For 8 crystals that contain thorium, the transverse speed of sound, Poisson's ratio, volume per atom and longitudinal speed of sound were obtained from PET-OMat-S calculations carried out in UPET 0.3.1, and the results are compiled below.

```
crystal	structure	transverse speed of sound (km/s)	Poisson's ratio	volume per atom (Å³)	longitudinal speed of sound (km/s)
ThBiTe	P4/nmm	1.658	0.3159	31.5	3.2
Th2Ag	I4/mcm	1.262	0.3838	28.3	2.9
ThRu2	cubic Laves	0.720	0.4800	18.8	3.7
ThAl4Co	Cmcm	3.181	0.2432	18.1	5.5
ThCr2Si2	I4/mmm	2.836	0.2918	17.2	5.2
Th2GdFe9	R3m	1.779	0.3458	15.6	3.7
ThFe2H2	P6/mmm	2.340	0.2876	11.6	4.3
Th2FeReB8	Amm2	4.058	0.1970	10.8	6.6
```

As a general tendency, crystals whose Poisson's ratio is higher have a lower transverse speed of sound. This tendency is not followed by ThCr2Si2 and ThFe2H2. Although the Poisson's ratio of ThCr2Si2 is higher (0.2918 against 0.2876), its transverse speed of sound of 2.836 km/s is higher than the 2.340 km/s of ThFe2H2. With 4.058 km/s, the transverse speed of sound of Th2FeReB8 is the highest in the set. The lowest transverse speed of sound, 0.720 km/s, is calculated for ThRu2.